The values below are maximum shift of a host atom, maximum gap near the Fermi level and defect formation energy of 8 point defects in crystals that contain cadmium, computed with WC as implemented in SIESTA 5.4.2.

```
crystal     crystal structure                                                defect  max. shift of a host atom (Å)  max. gap near the Fermi level (eV)  defect formation energy (eV)
MgCdTe2                  P3m1                     Mg interstitial, cell of 37 atoms                          2.869                                 0.7                           0.5
Mg3Zn2CdO6               P3m1     Cd-on-Zn antisite (site 1 of 2), cell of 36 atoms                          0.193                                 0.9                           1.1
CdTe              zinc blende                          Te vacancy, cell of 31 atoms                          0.654                                 1.1                           2.2
CdHgS2                   P3m1             S vacancy (site 5 of 6), cell of 35 atoms                          1.092                                 0.6                           2.4
MgCd2S3                  P3m1            S vacancy (next to 4 Cd), cell of 23 atoms                          0.729                                 1.5                           3.2
Mg2ZnCdTe4                 Cm  Te vacancy (next to 3 Mg and 1 Zn), cell of 31 atoms                          0.792                                 1.3                           3.2
CdCl2                       –                   Cd vacancy, sheet, cell of 35 atoms                          0.062                                 4.2                           5.8
CdF2                 fluorite                          Cd vacancy, cell of 23 atoms                          0.176                                 3.4                           8.5
```

Where the maximum gap near the Fermi level is larger, the maximum shift of a host atom is usually smaller. The S vacancy in MgCd2S3 has a larger maximum gap near the Fermi level than the Cd-on-Zn antisite in Mg3Zn2CdO6 (1.5 eV against 0.9 eV), yet its maximum shift of a host atom is larger: 0.729 Å against 0.193 Å. The maximum shift of a host atom ranges from 0.062 Å for the Cd vacancy in CdCl2 to 2.869 Å for the Mg interstitial in MgCdTe2. For the 3 crystals that contain tellurium, the mean maximum shift of a host atom comes to 1.438 Å. The remaining crystals average 0.450 Å.

The energies listed are for neutral defects, where atoms are exchanged with the pure elements.